### Point defects in crystals that contain silicon: change in volume per atom and distance to the site's neighbours

Here are 10 point defects in crystals that contain silicon together with their change in volume per atom and distance to the site's neighbours. These values are calculated, not measured: the method is PET-OMat-S, and the program is UPET 0.3.1.

```
crystal     crystal structure                      defect  change in volume (%)  mean distance to neighbours (Å)
NiSi2                fluorite                      25% Zn                 7.499                             2.50
NiSi                    P2_13  Ir-doped, cell of 32 atoms                 1.325                             2.49
ZnCu2SiSe4             Pmn2_1  Ge-doped, cell of 32 atoms                 0.847                             2.43
ZnSiO3                   Imm2   N-doped, cell of 30 atoms                 0.571                             1.82
SiSn2C                   P3m1                     11.1% N                 0.383                             2.35
La3Si2                 P4/mbm  As-doped, cell of 30 atoms                -0.004                             2.89
SiC               zinc blende                     6.25% N                -0.906                             1.91
SiGe                       Cm                    8.33% Co                -1.041                             2.28
Mo5Si3                 I4/mcm                       10% V                -1.225                             2.51
Si3Ge                    Cmcm   B-doped, cell of 32 atoms                -2.569                             2.11
```

If we sort the crystals by change in volume per atom, the distance to the site's neighbours values come out in no recognisable order. The change in volume per atom ranges from -2.569 % for B-doped Si3Ge up to 7.499 % for NiSi2 with 25% Zn.